## Crystals that contain tin: minimum optical phonon frequency, maximum zone-centre phonon frequency without LO shift and volume per atom

For 17 crystals that contain tin, the minimum optical phonon frequency, maximum zone-centre phonon frequency without LO shift and volume per atom were calculated with SevenNet-0. The calculations were done in SevenNet. The table shows the results.

| crystal | min. optical phonon at Γ (cm⁻¹) | max. phonon at Γ, no LO shift (cm⁻¹) | volume per atom (Å³) |
|---|---|---|---|
| Si3Ge4Sn (P-43m) | 82.5 | 331 | 23.38 |
| SnS2 (Fd-3m) | 45.1 | 289 | 24.47 |
| Sn6SeS5 (P2/m) | -97.4 | 231 | 25.55 |
| Si3SnO8 (Fmm2) | -129.2 | 1161 | 20.31 |
| SnTeO4 (Cmmm) | -127.8 | 649 | 13.65 |
| WSnO5 (Amm2) | -59.6 | 851 | 14.62 |
| CeSnO4 (C2/c) | 103.0 | 615 | 13.38 |
| Ti2SnPbO6 (R32) | -189.9 | 748 | 12.38 |
| Si5Sn3 (R3m) | 39.6 | 414 | 25.53 |
| HfTiSn2O6 (P4/mmm) | -240.8 | 733 | 13.33 |
| MgSnTeSe (Ima2) | -50.2 | 272 | 29.08 |
| BaCaSn2O6 (Amm2) | 61.8 | 682 | 14.09 |
| Ba3SnO4 (Amm2) | -255.7 | 433 | 21.10 |
| CdSi2SnO6 (C2/c) | 56.9 | 968 | 13.30 |
| MnSnBi2O6 (Cm) | -62.3 | 585 | 15.34 |
| HfSiGeSnO8 (Imm2) | 67.3 | 828 | 10.69 |
| Sn2NO (R-3m) | -216.3 | 216 | 15.68 |

MgSnTeSe has a volume per atom of 29.08 Å³. This is the largest volume per atom in the table. HfSiGeSnO8 has the smallest volume per atom, at 10.69 Å³. The columns for maximum zone-centre phonon frequency without LO shift and volume per atom show a trend. The volume per atom mostly decreases as the maximum zone-centre phonon frequency without LO shift increases. The trend does not hold for Si3SnO8 and CeSnO4. Si3SnO8 has a maximum zone-centre phonon frequency without LO shift of 1161 cm⁻¹, while CeSnO4 has 615 cm⁻¹. However, Si3SnO8 has a volume per atom of 20.31 Å³, which is larger than the 13.38 Å³ of CeSnO4. Si5Sn3 and Sn2NO are another exception. Si5Sn3 has the higher maximum zone-centre phonon frequency without LO shift, with 414 cm⁻¹ against 216 cm⁻¹. Still, its volume per atom of 25.53 Å³ is larger than the 15.68 Å³ of Sn2NO. We wrote imaginary phonon frequencies as negative numbers in the table. Any negative value therefore shows an instability. The structure is then not stable in this form.